## Calculated formation energy and Fermi velocity of crystals of space group I4/mmm

For 15 crystals of space group I4/mmm, the formation energy and Fermi velocity were calculated with GPAW at the r2SCAN level and are given in the table.

```
crystal  formation energy (eV/atom)  mean Fermi velocity (×10⁵ m/s)
CoGe2                        0.3595                           5.386
CaSi2                        0.0657                           6.954
CdCu2                        0.0426                          11.530
LiCu3                       −0.0044                           9.348
GaCu2                       −0.0740                          11.262
IrRe3                       −0.0891                           5.966
LiAg3                       −0.1181                          11.281
Ti2Cu                       −0.1284                           3.627
Al3W                        −0.1285                           4.119
Zr2Cu                       −0.1425                           4.146
MnSi2                       −0.1881                           4.893
LiAu3                       −0.3541                          11.508
LaC2                        −0.3942                           7.571
YC2                         −0.4491                           9.533
CaAu3                       −0.5680                           9.709
```

The highest Fermi velocity in the table is that of CdCu2, 11.530 ×10⁵ m/s, and the lowest is that of Ti2Cu, 3.627 ×10⁵ m/s. The values show no clear connection between Fermi velocity and formation energy. In the series LiCu3 9.348 ×10⁵ m/s, LiAg3 11.281 ×10⁵ m/s, LiAu3 11.508 ×10⁵ m/s, one element is replaced by the next one down its group, and the Fermi velocity increases at every step. The 3 crystals that contain lithium have a mean Fermi velocity of 10.712 ×10⁵ m/s. For the others, the mean is 7.058 ×10⁵ m/s.